## Calculated electron affinity, minimum direct gap and ionisation energy for films with (001) faces

Here we list electron affinity, minimum direct gap and ionisation energy for 9 films with (001) faces. The calculations used HSEsol and were run in VASP 6.6.1. The crystal structures were relaxed with PBEsol before these calculations.

```
crystal,crystal structure,film,electron affinity (eV),minimum direct gap (eV),ionisation energy (eV)
AlGaCu2O4(001),Pnnm,5.8 Å,3.23,2.578,5.80
In3Tl2I5(001),–,"12 Å, Tl at the surface",3.40,2.104,5.41
TaInO4(001),P2/c,5.2 Å,3.73,4.405,8.12
ZnO(001),rock salt,6.4 Å,3.84,3.758,6.17
LiCl(001),rock salt,5.1 Å,1.10,7.153,8.12
BaH2(001),Pnma,15.5 Å,0.88,3.443,4.32
SiGe(001),Pmma,"11.1 Å, H-capped",3.43,1.773,5.20
SnTe(001),rock salt,12.6 Å,3.61,0.583,4.20
HfGeO4(001),P2/c,4.9 Å,2.67,4.284,6.95
```

In this table, the electron affinity says little about the minimum direct gap.